The table lists the band gap and effective electron mass of 8 crystals of space group Pmn2_1, calculated with GLLB-SC in GPAW 26.7.0. The geometries come from an earlier relaxation with another method, PBEsol.

```json
[
  {"crystal": "TiGeO4", "band gap (eV)": 3.590, "electron mass (mₑ)": 0.72},
  {"crystal": "Al2SbAs", "band gap (eV)": 1.558, "electron mass (mₑ)": 0.35},
  {"crystal": "GaAlN2", "band gap (eV)": 4.662, "electron mass (mₑ)": 0.27},
  {"crystal": "ZnHgS2", "band gap (eV)": 1.439, "electron mass (mₑ)": 0.13},
  {"crystal": "GeSnO4", "band gap (eV)": 2.920, "electron mass (mₑ)": 0.25},
  {"crystal": "CdHgS2", "band gap (eV)": 1.124, "electron mass (mₑ)": 0.10},
  {"crystal": "GePbSeS", "band gap (eV)": 0.826, "electron mass (mₑ)": 0.18},
  {"crystal": "LiBiTeSe", "band gap (eV)": 1.524, "electron mass (mₑ)": 0.31}
]
```

At 0.72 mₑ, the effective electron mass of TiGeO4 is the largest. At 0.10 mₑ, that of CdHgS2 is the smallest. Where the effective electron mass is larger, the band gap tends to be larger as well. Al2SbAs breaks this tendency: its effective electron mass is larger than that of GaAlN2 (0.35 mₑ against 0.27 mₑ), yet its band gap is smaller (1.558 eV against 4.662 eV). Likewise, LiBiTeSe has a larger effective electron mass than GeSnO4, 0.31 mₑ compared with 0.25 mₑ, and still its band gap is smaller, 1.524 eV compared with 2.920 eV. Those that contain sulfur, 3 in all, average 0.14 mₑ in effective electron mass. The remaining crystals average 0.38 mₑ.